Calculated maximum zone-centre phonon frequency without LO shift and mean nearest-neighbour distance across crystals of space group P-3m1

The table below lists the maximum zone-centre phonon frequency without LO shift and mean nearest-neighbour distance of 11 crystals of space group P-3m1, all calculated with SevenNet-l3i5 in SevenNet.

```
crystal	max. phonon at Γ, no LO shift (cm⁻¹)	mean nearest-neighbour distance (Å)
BaSr2Ti3O9	764.49	2.15
Cs3Ta2NbO9	699.18	2.24
AlGaAg2O4	675.74	2.02
HfNb2C3	585.26	2.27
CsCu3O2	564.97	2.12
ZnSn2O3	460.54	2.37
FeCo2Si6	384.63	2.31
CoCu	354.95	2.48
NiPd	291.43	2.54
CoAuAs2	238.69	2.46
Hg3Te2S	152.28	2.95
```

Of all entries, BaSr2Ti3O9 has the highest maximum zone-centre phonon frequency without LO shift at 764.49 cm⁻¹, and Hg3Te2S has the lowest maximum zone-centre phonon frequency without LO shift at 152.28 cm⁻¹. There is a general tendency for the maximum zone-centre phonon frequency without LO shift to be lower in crystals whose mean nearest-neighbour distance is larger. Exceptions exist. Take BaSr2Ti3O9: its mean nearest-neighbour distance, 2.15 Å, is larger than that of AlGaAg2O4, 2.02 Å. Yet its maximum zone-centre phonon frequency without LO shift, 764.49 cm⁻¹, is higher than that of AlGaAg2O4, 675.74 cm⁻¹. On average, the maximum zone-centre phonon frequency without LO shift is 632.98 cm⁻¹ for the 5 crystals that contain oxygen, and 334.54 cm⁻¹ for the others.